Results for crystals that contain silver: volume per atom, elastic constant C12 and Young's modulus

This table collects calculated values of volume per atom, elastic constant C12 and Young's modulus for 14 crystals that contain silver. The calculations used PBEsol as implemented in VASP 6.6.1.

```
crystal     structure  volume per atom (Å³)  C12 (GPa)  Young's modulus (GPa)
ZnAgPt2        P4/mmm                14.934        175                 170.83
ZrTiAg         P4/nmm                18.464        109                 115.94
AgBiTeO        P4/nmm                20.542         64                  90.56
LiAg2Ge       Heusler                15.631         75                  73.15
LuAgS2           R-3m                19.731         61                  48.14
Na3Ag3I2O2      P-4m2                19.319         35                  42.69
Ag2HgSiTe4      I-42m                30.603         41                  40.03
KMnAgS2         I-4m2                21.825         22                  35.52
AgIO4          I4_1/a                13.546         51                  35.31
Li2CdAg         F-43m                16.878         47                  34.75
AgReO4         I4_1/a                13.452         29                  29.34
K2InAgCl6       Fm-3m                27.032         22                  25.10
Cs2YAgI6        Fm-3m                41.798         16                  21.78
K2AgI3          P-3m1                36.385         20                  11.94
```

As a rule, a higher Young's modulus goes with a higher elastic constant C12, though the rule need not hold for every pair. Compare Na3Ag3I2O2 with AgIO4. The Young's modulus is 42.69 GPa for Na3Ag3I2O2 and 35.31 GPa for AgIO4. The elastic constant C12, however, is 35 GPa for Na3Ag3I2O2 and 51 GPa for AgIO4, so it is lower for Na3Ag3I2O2. The comparison of KMnAgS2 and Li2CdAg likewise runs against the tendency. KMnAgS2 has a Young's modulus of 35.52 GPa, which is higher than the 34.75 GPa of Li2CdAg. Its elastic constant C12 of 22 GPa is nevertheless lower than the 47 GPa of Li2CdAg. The 3 crystals that contain potassium have a mean elastic constant C12 of 21 GPa. The others average 64 GPa.